Calculated density of states near the Fermi level, mean nearest-neighbour distance and work function for films with (110) faces that contain ruthenium

Using VASP with PBE, the density of states near the Fermi level, mean nearest-neighbour distance and work function of 17 films with (110) faces that contain ruthenium were calculated, and they are listed in the following table.

| crystal | crystal structure | film | DOS within 0.2 eV of the Fermi level (states/eV per atom) | mean nearest-neighbour distance (Å) | work function (eV) |
|---|---|---|---|---|---|
| Fe2Ru5(110) | – | 9 Å, Fe at the surface | 1.37 | 2.55 | 4.059 |
| TiNbRu2(110) | P4/mmm | 4.4 Å | 0.91 | 2.57 | 4.286 |
| Ru(110) | – | 9 Å, Ru at the surface | 1.41 | 2.59 | 4.333 |
| ZnRuB4(110) | Pmm2 | 7.3 Å | 0.27 | 1.83 | 4.432 |
| TiAlAgRu(110) | F-43m | 8.9 Å | 0.84 | 2.56 | 4.435 |
| CoRu2Sn(110) | Heusler | 8.8 Å | 1.60 | 2.57 | 4.538 |
| NbAlRu2(110) | P4/mmm | 8.8 Å | 0.57 | 2.61 | 4.548 |
| Ti2RuRe(110) | Heusler | 6.6 Å | 1.19 | 2.63 | 4.687 |
| AlRu(110) | CsCl type | 6.4 Å | 0.98 | 2.58 | 4.710 |
| TiAlRu2(110) | – | 8 Å, Ti at the surface | 0.87 | 2.59 | 4.737 |
| Al2NiRu(110) | P4/mmm | 4.2 Å | 0.73 | 2.50 | 4.771 |
| Fe3Ni5Ru2(110) | – | 9 Å, Ru at the surface | 1.07 | 2.49 | 4.806 |
| NiRu(110) | P4/mmm | 9.2 Å | 1.60 | 2.53 | 4.843 |
| Ni2RuSi6(110) | Immm | 6.3 Å | 0.33 | 2.34 | 4.988 |
| NiPtRu2(110) | P4mm | 9.5 Å | 1.30 | 2.56 | 5.035 |
| IrRu(110) | P4/mmm | 5.7 Å | 1.44 | 2.65 | 5.124 |
| FeRu(110) | – | 8 Å, Ru at the surface | 1.30 | 2.45 | 5.206 |

Among these crystals, the work function is largest for FeRu(110) (5.206 eV) and smallest for Fe2Ru5(110) (4.059 eV). No clear connection between the work function and the mean nearest-neighbour distance can be seen in this table. The work function is almost equal for ZnRuB4(110) and TiAlAgRu(110), at 4.432 eV and 4.435 eV, while the mean nearest-neighbour distance differs clearly, at 1.83 Å and 2.56 Å.